For 10 crystals of 5 elements I calculated the density, formation energy and mean nearest-neighbour distance with PBEsol, using VASP, and collected the results in the table below. Only the mean atomic mass is not a result of the calculations, since it is just the formula weight divided by the number of atoms.

\begin{tabular}{lrrrrr}
\hline
crystal & structure & density (g/cm³) & formation energy (eV/atom) & mean nearest-neighbour distance (Å) & mean atomic mass (u) \\
\hline
Ag3AuHg4Te4I4 & Pm & 7.41 & -0.22 & 2.7204 & 146.3 \\
Mg2ZnCdHg2Te6 & Pmm2 & 5.85 & -0.43 & 2.7606 & 116.1 \\
CdSn2Pb3TeSe5 & Cmmm & 7.49 & -0.44 & 2.9332 & 124.5 \\
MgAlGa3CdSe8 & R3m & 5.21 & -0.63 & 2.5721 & 71.8 \\
MgZnCd2TeSe3 & P1 & 5.11 & -0.67 & 2.5353 & 84.9 \\
MgZn2CdSe3S & Cm & 4.66 & -0.80 & 2.4265 & 67.1 \\
Sc2ZrAs2SeS & Pmmm & 4.92 & -1.32 & 2.6297 & 63.1 \\
SrCaZrSnO6 & P4mm & 5.25 & -2.79 & 2.1385 & 43.4 \\
CaZrTiPbO6 & Aem2 & 6.12 & -2.87 & 2.0221 & 48.2 \\
Zr2Hf2Si3GeO16 & P-4m2 & 5.98 & -3.14 & 1.7352 & 39.7 \\
\hline
\end{tabular}

The formation energy ranges from −3.14 eV/atom for Zr2Hf2Si3GeO16 up to −0.22 eV/atom for Ag3AuHg4Te4I4. Mean atomic mass and formation energy broadly move in the same direction in this set: a higher mean atomic mass tends to come with a higher formation energy. CdSn2Pb3TeSe5 and Mg2ZnCdHg2Te6 go against the trend. The mean atomic mass is higher for CdSn2Pb3TeSe5 (124.5 u versus 116.1 u), but the formation energy of CdSn2Pb3TeSe5 (−0.44 eV/atom) is lower than that of Mg2ZnCdHg2Te6 (−0.43 eV/atom). The mean formation energy is −2.93 eV/atom for the 3 crystals that contain oxygen and −0.64 eV/atom for all the others.